The change in volume per atom and distance to the site's neighbours were calculated for 10 lead-doped crystals that contain arsenic. The method is PBEsol. The program is VASP.

| crystal | crystal structure | defect | change in volume (%) | mean distance to neighbours (Å) |
|---|---|---|---|---|
| AlTlAsP | P3m1 | Pb-doped, cell of 36 atoms | 0.5 | 2.679 |
| AlGa2In2As5 | R3m | Pb-doped, cell of 30 atoms | 1.5 | 2.724 |
| Ga2In3As4P | R3m | Pb-doped, cell of 30 atoms | 1.5 | 2.695 |
| AlInAsP | P3m1 | Pb-doped, cell of 36 atoms | 2.3 | 2.745 |
| Al3GaSb3As | R3m | Pb-doped, cell of 32 atoms | 2.4 | 2.891 |
| Al3Ga3As4P2 | P3m1 | Pb-doped, cell of 36 atoms | 2.4 | 2.712 |
| Ga4SbAs3 | P3m1 | Pb-doped, cell of 32 atoms | 2.5 | 2.769 |
| AlGa3SbAs3 | Amm2 | Pb-doped, cell of 32 atoms | 2.7 | 2.783 |
| AlGa5Sb3As3 | R3 | Pb-doped, cell of 24 atoms | 3.0 | 2.841 |
| Al3Ga2InAs6 | Pm | Pb-doped, cell of 24 atoms | 3.4 | 2.747 |

The change in volume per atom and the distance to the site's neighbours tend to rise together. A larger change in volume per atom mostly goes with a larger distance to the site's neighbours. Compare Pb-doped Al3Ga2InAs6 and Pb-doped Al3GaSb3As. Pb-doped Al3Ga2InAs6 has a larger change in volume per atom, 3.4 % against 2.4 %. Yet its distance to the site's neighbours is smaller, 2.747 Å against 2.891 Å. The largest value of the distance to the site's neighbours is 2.891 Å, for Pb-doped Al3GaSb3As. The smallest is 2.679 Å, for Pb-doped AlTlAsP. The 4 crystals that contain antimony have a mean distance to the site's neighbours of 2.821 Å. The others have a mean of 2.717 Å.